### Calculated transverse speed of sound and Young's modulus of crystals that contain cobalt

For this numerical experiment the transverse speed of sound and Young's modulus of 19 crystals that contain cobalt were calculated with PET-OMat-S, using UPET, and the results are collected in the following table. The mean atomic mass is included for comparison. It follows from the formula and is not an outcome of the calculations.

```
crystal      structure  transverse speed of sound (km/s)  Young's modulus (GPa)  mean atomic mass (u)
Fe3CoB4             Pm                              4.51                    365                    34
FeCoB             Ima2                              3.96                    315                    42
Li2VCo3O8          R3m                              3.83                    173                    26
CoNi2WSi8         P4mm                              3.53                    191                    49
CoNi5             C2/m                              3.29                    252                    59
CoNiRu2          P-6m2                              3.27                    296                    80
Al2CoCu        Heusler                              3.22                    161                    44
Co5RuW2           Amm2                              3.22                    347                    95
CoRh         NiAs type                              3.11                    243                    81
Al6Co2Cu3Rh       Cmmm                              3.07                    156                    48
Fe5CoNi4          C2/m                              2.92                    189                    57
Co5Ir3            Cmm2                              2.84                    286                   109
FeCoN2           P-4m2                              2.79                    137                    36
Al4CoPt3            R3                              2.61                    196                    94
CoNi2Cu4Ir          Pm                              2.53                    184                    78
Fe2CoRh        Heusler                              2.34                    134                    68
AlInCoNi        I4/mmm                              2.23                    107                    65
Co2Pt2SiSn3         Pm                              2.09                    122                   112
MnCoPt2           P3m1                              1.74                    123                   126
```

As a rule, though not without exceptions, the crystals with a higher Young's modulus are also those with a higher transverse speed of sound. An exception to the trend appears when Co5Ir3 is compared with Li2VCo3O8. The Young's modulus of Co5Ir3, 286 GPa, is higher than that of Li2VCo3O8, 173 GPa, and still its transverse speed of sound is lower, 2.84 km/s against 3.83 km/s. For the 3 crystals that contain platinum, the mean Young's modulus is 147 GPa, and for all other crystals in the table it is 221 GPa.